Project table of crystals that contain tantalum with mean nearest-neighbour distance, elastic constant C11 and maximum zone-centre phonon frequency without LO shift

This table holds the mean nearest-neighbour distance, elastic constant C11 and maximum zone-centre phonon frequency without LO shift for 9 crystals that contain tantalum. None of it is measured: the numbers were computed with EAM, using LAMMPS 22 Jul 2025.

| crystal | structure | mean nearest-neighbour distance (Å) | C11 (GPa) | max. phonon at Γ, no LO shift (cm⁻¹) |
|---|---|---|---|---|
| TiTaNi4 | F-43m | 2.511 | 241.0 | 415 |
| TaCo6Mo | P4/mmm | 2.583 | 216.4 | 290 |
| TaW2Mo | P4/mmm | 2.766 | 434.2 | 233 |
| TaW7 | Im-3m | 2.753 | 473.5 | 232 |
| TaCo | CsCl type | 2.639 | 152.3 | 223 |
| TaMo2 | P4/mmm | 2.762 | 356.6 | 219 |
| Zr2Ta3 | R-3m | 2.898 | 240.2 | 207 |
| Zr2Ta | P3m1 | 2.951 | 205.6 | 204 |
| TaAg3 | Cu3Au type | 2.892 | 92.9 | 183 |

- Of all the entries, Zr2Ta has the largest mean nearest-neighbour distance, at 2.951 Å, and TiTaNi4 has the smallest, at 2.511 Å.
- If you sort by maximum zone-centre phonon frequency without LO shift, you will see the mean nearest-neighbour distance fall as the maximum zone-centre phonon frequency without LO shift rises for most of the crystals, though not for every one.
- For TaW2Mo and TaCo the rule breaks down. The maximum zone-centre phonon frequency without LO shift is 233 cm⁻¹ for TaW2Mo and 223 cm⁻¹ for TaCo, while the mean nearest-neighbour distance is 2.766 Å for TaW2Mo and 2.639 Å for TaCo, so the mean nearest-neighbour distance of TaW2Mo is larger.